**Computed density of states near the Fermi level, change in volume per atom and distance to the site's neighbours for a set of point defects in crystals that contain nitrogen**

The table below lists the density of states near the Fermi level, change in volume per atom and distance to the site's neighbours of 10 point defects in crystals that contain nitrogen, all calculated with PBE in VASP.

```
crystal     crystal structure                                           defect  DOS within 0.4 eV of the Fermi level (states/eV per atom)  change in volume (%)  mean distance to neighbours (Å)
Ti2AlN               P6_3/mmc                       Pb-doped, cell of 32 atoms                                                      0.464                 1.609                             2.95
AlInSbN                   R3m                       Sn-doped, cell of 28 atoms                                                      0.250                -0.590                             2.72
AlGaAsN                  P3m1                       Se-doped, cell of 36 atoms                                                      0.115                 0.707                             2.47
Hf6CN5                  P-3m1                        O-doped, cell of 36 atoms                                                      0.269                 0.177                             2.37
ZrTi4N5                  Immm                                         12.5% Bi                                                      0.438                 7.239                             2.37
WMoN2                   P-6m2  5.56% O, +1% biaxial strain in the (0001) plane                                                      0.526                 1.069                             2.33
Ta2W3N5                 P-6m2                       Hf-doped, cell of 40 atoms                                                      0.365                 0.563                             2.26
Ta3Cr3W2N4               P4mm                                            25% C                                                      0.402                 0.765                             2.20
TiN                 rock salt                        W-doped, cell of 32 atoms                                                      0.425                 0.416                             2.15
Ti2InN               P6_3/mmc                                            25% C                                                      0.502                 1.375                             2.12
```

Of the crystals listed, ZrTi4N5 with 12.5% Bi has the largest change in volume per atom (7.239 %), while the smallest change in volume per atom belongs to Sn-doped AlInSbN (-0.590 %). On the whole, the change in volume per atom follows the density of states near the Fermi level, with crystals of higher density of states near the Fermi level mostly showing a larger change in volume per atom. A counterexample is provided by WMoN2 with 5.56% O, whose density of states near the Fermi level of 0.526 states/eV per atom is higher than the 0.438 states/eV per atom of ZrTi4N5 with 12.5% Bi, while its change in volume per atom of 1.069 % is smaller than that of ZrTi4N5 with 12.5% Bi, which is 7.239 %. For the 4 crystals that contain titanium, the change in volume per atom averages 2.660 %. The remaining entries average 0.449 %.